For 6 crystals that contain iron, the table gives the maximum atomic spin moment, density of states near the Fermi level and degree of spin polarisation near the Fermi level. These are calculated values, obtained with TM in VASP. We did not relax the structures with the same method: that step had already been done with PBEsol. We include the mean atomic mass for reference. It comes from the chemical formula, not from the calculations.

| crystal | structure | mean atomic mass (u) | max. spin moment of an atom (μB) | DOS within 0.2 eV of the Fermi level (states/eV per atom) | degree of spin polarisation (%) |
|---|---|---|---|---|---|
| FeSi | P6/mmm | 42.0 | 1.27 | 0.6 | 54.13 |
| Fe3Ni | C2/m | 56.6 | 2.58 | 0.9 | 42.25 |
| FeGe | P6/mmm | 64.2 | 1.47 | 0.7 | 41.28 |
| Fe3Sn | P6_3/mmc | 71.6 | 2.30 | 0.6 | 0.79 |
| FeSn | P6/mmm | 87.3 | 1.99 | 0.7 | 12.76 |
| FePb | P6/mmm | 131.5 | 2.37 | 0.6 | 10.33 |

In most of the table, the degree of spin polarisation near the Fermi level falls as the mean atomic mass rises, so that a higher mean atomic mass tends to come with a lower degree of spin polarisation near the Fermi level. One exception: FeSn has a higher mean atomic mass than Fe3Sn (87.3 u against 71.6 u), while its degree of spin polarisation near the Fermi level is higher (12.76 % against 0.79 %). The degree of spin polarisation near the Fermi level ranges from 0.79 % for Fe3Sn up to 54.13 % for FeSi. A clear trend appears in FeSi 54.13 %, FeGe 41.28 %, FeSn 12.76 %, FePb 10.33 %: as one element moves down its group, the degree of spin polarisation near the Fermi level goes down at each step.